Calculations with PBEsol, performed in VASP 6.6.1, provide the band gap and surface energy of 14 films that contain antimony, which are shown in the table.

```
crystal            crystal structure    film  band gap (eV)  surface energy (J/m²)
NaSb(001)                     P2_1/c  16.4 Å          0.678                  0.233
GaIn4Sb5(11-20)                  R3m   4.6 Å          1.027                  0.381
Pt2Bi3Sb(0001)                   R-3   4.0 Å          0.000                  0.472
Ga2SbAs(11-20)                   R3m   4.2 Å          1.179                  0.473
Ga2In2SbAs3(010)                  Cm   8.5 Å          0.874                  0.497
ZnSiSb2(11-20)                   R3m   8.5 Å          0.000                  0.510
Al2GaInSb4(11-20)                R3m   6.6 Å          0.000                  0.568
In5SbP4(100)                   I-4m2   6.4 Å          0.000                  0.643
Al5Sb2P3(100)                  I-4m2   6.1 Å          0.000                  0.811
Al4SbP3(11-20)                   R3m   6.0 Å          0.000                  0.832
RuSbTe(001)                   P2_1/c  12.1 Å          0.000                  1.093
OsSbSe(001)                   P2_1/c   8.9 Å          0.000                  1.317
OsSbS(001)                    P2_1/c   8.7 Å          0.000                  1.409
InPt4Sb(010)                    C2/m   5.9 Å          0.000                  1.540
```

Of all the entries, NaSb(001) shows the lowest surface energy and InPt4Sb(010) the highest, with values of 0.233 J/m² and 1.540 J/m² respectively. A higher surface energy usually goes together with a smaller band gap in this table. Not every pair follows this rule. With 0.473 J/m² against 0.233 J/m², Ga2SbAs(11-20) has a higher surface energy than NaSb(001), but its band gap is larger: 1.179 eV compared with 0.678 eV. Ga2In2SbAs3(010) and Pt2Bi3Sb(0001) also do not follow the tendency. Of the two, Ga2In2SbAs3(010) has the higher surface energy, 0.497 J/m² against 0.472 J/m². Its band gap, however, is larger, at 0.874 eV against 0.000 eV for Pt2Bi3Sb(0001).